This table gives calculated values of the change in volume per atom, distance to the site's neighbours and substitution energy for 9 point defects in crystals that contain arsenic. The calculations used PET-MAD-S 1.6 and were carried out in UPET 0.3.1.

<table>
<tr><th>crystal</th><th>crystal structure</th><th>defect</th><th>change in volume (%)</th><th>mean distance to neighbours (Å)</th><th>substitution energy (eV)</th></tr>
<tr><td>AlGaAsP</td><td>Pmm2</td><td>Cd-doped, cell of 32 atoms</td><td>1.282</td><td>2.54</td><td>1.453</td></tr>
<tr><td>ZnBeSi2As4</td><td>I-4</td><td>Hg-doped, cell of 32 atoms</td><td>1.481</td><td>2.57</td><td>1.184</td></tr>
<tr><td>Al2Ga2InAs5</td><td>R3m</td><td>Mg-doped, cell of 30 atoms</td><td>1.018</td><td>2.57</td><td>0.073</td></tr>
<tr><td>In3AsPN</td><td>P3m1</td><td>S-doped, cell of 24 atoms</td><td>0.138</td><td>2.60</td><td>-0.771</td></tr>
<tr><td>Ga3SbAsP</td><td>P3m1</td><td>Te-doped, cell of 24 atoms</td><td>0.613</td><td>2.69</td><td>-0.150</td></tr>
<tr><td>AlIn3As2P2</td><td>Cmm2</td><td>Sn-doped, cell of 32 atoms</td><td>1.565</td><td>2.69</td><td>1.930</td></tr>
<tr><td>Al3SbAsP</td><td>Cm</td><td>Te-doped, cell of 36 atoms</td><td>0.074</td><td>2.72</td><td>-0.569</td></tr>
<tr><td>Al3In2As3P2</td><td>R3m</td><td>Te-doped, cell of 30 atoms</td><td>2.488</td><td>2.74</td><td>0.400</td></tr>
<tr><td>Ga2InSb2As</td><td>P3m1</td><td>Sn-doped, cell of 24 atoms</td><td>2.475</td><td>2.76</td><td>0.595</td></tr>
</table>

The values of the change in volume per atom span the interval between 0.074 %, found for Te-doped Al3SbAsP, and 2.488 %, found for Te-doped Al3In2As3P2. The change in volume per atom and the substitution energy vary largely in the same direction: a larger change in volume per atom usually coincides with a higher substitution energy. A counterexample is provided by Te-doped Al3In2As3P2 and Cd-doped AlGaAsP. With a change in volume per atom of 2.488 %, Te-doped Al3In2As3P2 exceeds the 1.282 % of Cd-doped AlGaAsP in this respect, yet its substitution energy is lower: 0.400 eV, as opposed to 1.453 eV for Cd-doped AlGaAsP.